**Volume per atom and minimum optical phonon frequency across crystals that contain tin**

The table below holds calculated values of volume per atom and minimum optical phonon frequency for 15 crystals that contain tin. All of them come from PBEsol runs in VASP 6.6.1.

```
crystal     structure  volume per atom (Å³)  min. optical phonon at Γ (cm⁻¹)
ZrCuSn2        P4/nmm                 19.54                            55.36
Si2GeSnO8          C2                 15.35                            67.21
GeSnSe2          R-3m                 23.84                           -39.77
SnPbTe2        P4/mmm                 32.33                            19.34
MgSnN2           R-3m                 11.22                           189.91
Ni4CuAgSn2     P4/mmm                 13.48                            60.40
SnPbSbCl          R3m                 29.68                            58.24
W3SnC           Pm-3m                 14.69                           -63.22
SnPb3Te4        Pm-3m                 32.83                            22.56
HfTiSn2O8         P-1                 11.80                            78.33
GeSnO4        P-42_1m                 10.78                           118.78
MgZnSn2O6          R3                 11.40                           126.30
Si3Sn             R3m                 23.32                            73.35
CdSnTeSe       P4/mmm                 26.63                           -41.47
YPt2Sn        Heusler                 19.03                            42.24
```

GeSnO4 shows the smallest volume per atom, 10.78 Å³, and SnPb3Te4 the largest, 32.83 Å³. Crystals with a higher minimum optical phonon frequency mostly have a smaller volume per atom. Compare SnPbSbCl with W3SnC: SnPbSbCl has the higher minimum optical phonon frequency (58.24 cm⁻¹ versus -63.22 cm⁻¹) but the larger volume per atom (29.68 Å³ versus 14.69 Å³). Averaged over the 3 crystals that contain lead, the volume per atom is 31.61 Å³. The remaining crystals average 16.76 Å³. Check the table for negative frequencies first. Each one represents an imaginary mode, and a single imaginary mode is enough to show that the structure is unstable in this form.